## Calculated change in volume per atom, density of states near the Fermi level and distance to the site's neighbours for point defects in crystals that contain aluminium

The table lists change in volume per atom, density of states near the Fermi level and distance to the site's neighbours for 11 point defects in crystals that contain aluminium. All values were calculated with PBEsol in GPAW.

| crystal | crystal structure | defect | change in volume (%) | DOS within 0.4 eV of the Fermi level (states/eV per atom) | mean distance to neighbours (Å) |
|---|---|---|---|---|---|
| TiNbAlC | P-3m1 | 25% V | -2.3 | 0.38 | 2.0389 |
| NbAl3 | I4/mmm | 20% Mn | -1.8 | 0.19 | 2.7613 |
| NaAlGe | P4/nmm | 25% Hf | -6.7 | 0.44 | 3.1886 |
| Al2RhRu | P4/mmm | 12.5% Au | 0.9 | 0.33 | 2.6591 |
| Al4Cu | I4/mmm | Ga-doped, cell of 25 atoms | 0.3 | 0.32 | 2.8563 |
| SrAl4 | I4/mmm | 2.78% Ge | -0.2 | 0.31 | 2.6356 |
| BaAl4 | I4/mmm | 5% Si | -0.5 | 0.29 | 2.6240 |
| SrAl2 | cubic Laves | 6.25% Ba | 0.5 | 0.50 | 3.4680 |
| ZrAl3 | I4/mmm | 25% Ta | -2.3 | 0.28 | 2.8553 |
| Al5CuAg4 | P-6m2 | 8.33% Cd | 1.1 | 0.28 | 2.8838 |
| Ti2Al9Ni2Cu2 | P3m1 | 25% Co | -0.1 | 0.46 | 2.5963 |

Al5CuAg4 with 8.33% Cd has the largest change in volume per atom in the table, 1.1 %. NaAlGe with 25% Hf has the smallest change in volume per atom, -6.7 %. In this table, change in volume per atom and distance to the site's neighbours show no clear relation.